Computed band gaps for a set of crystals that contain magnesium

This table gives calculated band gaps for 9 crystals that contain magnesium. The method is G0W0@HSE06, and the program is VASP. The structures used here come from an earlier relaxation with r2SCAN. The column of mean atomic masses is derived from the formulas rather than computed.

| crystal | structure | band gap (eV) | mean atomic mass (u) |
|---|---|---|---|
| Mg8SiGe3 | Pm-3m | 0.530 | 36.70 |
| MgTe | rock salt | 1.499 | 75.95 |
| Mg2GeSnS6 | R3 | 2.479 | 43.23 |
| MgGa2Se4 | I-42m | 2.754 | 68.52 |
| MgZrN2 | P3m1 | 3.590 | 35.89 |
| MgHfN2 | P3m1 | 3.811 | 57.70 |
| MgAl2Se4 | I-42m | 3.840 | 56.31 |
| MgTe | zinc blende | 4.096 | 75.95 |
| Mg2GeSnO6 | R3 | 6.191 | 33.59 |

No clear connection between the mean atomic mass and the band gap appears among these crystals. The band gap ranges from 0.530 eV for Mg8SiGe3 to 6.191 eV for Mg2GeSnO6.